Calculations with HISS in the unnamed plane-wave code give the change in volume per atom, density of states near the Fermi level and distance to the site's neighbours of the 6 point defects in crystals that contain platinum collected in the table.

```
crystal	crystal structure	defect	change in volume (%)	DOS within 0.4 eV of the Fermi level (states/eV per atom)	mean distance to neighbours (Å)
Pt2Si	P-62m	11.1% Ge	0.8	0.129	2.5433
AlCuPt2	P4/mmm	Sn-doped, cell of 32 atoms	1.7	0.176	2.7529
VPt3	I4/mmm	6.67% Au	0.9	0.466	2.7957
TiPt3	P6_3/mmc	Hf-doped, cell of 32 atoms	1.0	0.201	2.7872
SrPt2Si	P6_222	La-doped, cell of 36 atoms	-0.1	0.306	3.5056
Pt2Ge	P-62m	Au-doped, cell of 27 atoms	0.6	0.113	2.8524
```

Crystals with a larger change in volume per atom mostly have a smaller distance to the site's neighbours. The tendency has exceptions. One is Hf-doped TiPt3, which has a larger change in volume per atom than Pt2Si with 11.1% Ge (1.0 % against 0.8 %) but a distance to the site's neighbours of 2.7872 Å, larger than the 2.5433 Å of Pt2Si with 11.1% Ge. Of all the crystals listed, Sn-doped AlCuPt2 has the largest change in volume per atom (1.7 %) and La-doped SrPt2Si the smallest (-0.1 %).